Surface energy, density of states near the Fermi level and mean nearest-neighbour distance of films with (111) faces

Using GPAW, the surface energy, density of states near the Fermi level and mean nearest-neighbour distance were calculated at the PBE level for 8 films with (111) faces, and the values are summarised in the following table.

```
crystal,crystal structure,film,surface energy (J/m²),DOS within 0.2 eV of the Fermi level (states/eV per atom),mean nearest-neighbour distance (Å)
K(111),bcc,12.2 Å,0.1,0.768,4.4606
LiCd(111),Fd-3m,3.9 Å,0.5,0.519,2.6884
Au(111),fcc,9.6 Å,0.7,0.314,2.9437
NiSi2(111),fluorite,15.7 Å,1.0,0.333,2.3439
Pd(111),fcc,13.7 Å,1.3,2.312,2.7832
NbZn3(111),Cu3Au type,4.5 Å,1.5,0.889,2.5875
Be2B(111),antifluorite,7.9 Å,1.7,0.169,1.9313
Fe3Pd(111),Cu3Au type,6.5 Å,1.8,1.340,2.6027
```

In general, the mean nearest-neighbour distance tends to be smaller where the surface energy is higher. The comparison of Fe3Pd(111) with NiSi2(111) runs counter to this trend. Although Fe3Pd(111) has the higher surface energy of the two (1.8 J/m² against 1.0 J/m²), its mean nearest-neighbour distance is larger (2.6027 Å against 2.3439 Å). At 1.8 J/m², the surface energy of Fe3Pd(111) is the highest in the set. The lowest value, 0.1 J/m², belongs to K(111).